# A table of distance to the site's neighbours and change in volume per atom for point defects in crystals that contain niobium

This table gives calculated distance to the site's neighbours and change in volume per atom for 10 point defects in crystals that contain niobium. The calculations used PET-MAD-S 1.6 and were run in UPET 0.3.1.

```
crystal     crystal structure                      defect  mean distance to neighbours (Å)  change in volume (%)
Nb                        bcc                    12.5% As                            2.842                  -3.0
NbSiC2                   P3m1                     5.56% N                            2.041                  -0.5
Ta2Nb2AsP3                 C2   W-doped, cell of 32 atoms                            2.525                  -0.5
TaNbP2                   Imm2                      20% Ti                            2.520                  -0.3
HfTiNbC3                 P3m1                     8.33% N                            2.283                  -0.3
TiNbAl2Ru4               R-3m  Mo-doped, cell of 32 atoms                            2.618                  -0.3
Nb2AsP                   Imm2                    11.1% Ge                            2.614                   0.0
Hf3NbN4                 Pm-3m                    8.33% Zr                            2.289                   0.3
TiNbN2                   P3m1                     5.56% C                            2.059                   0.8
NbMoSi2Ge2                 Pm                    12.5% In                            2.836                   2.1
```

In this set, the change in volume per atom and the distance to the site's neighbours seem to vary independently of each other. The largest distance to the site's neighbours belongs to Nb with 12.5% As (2.842 Å), the smallest distance to the site's neighbours to NbSiC2 with 5.56% N (2.041 Å).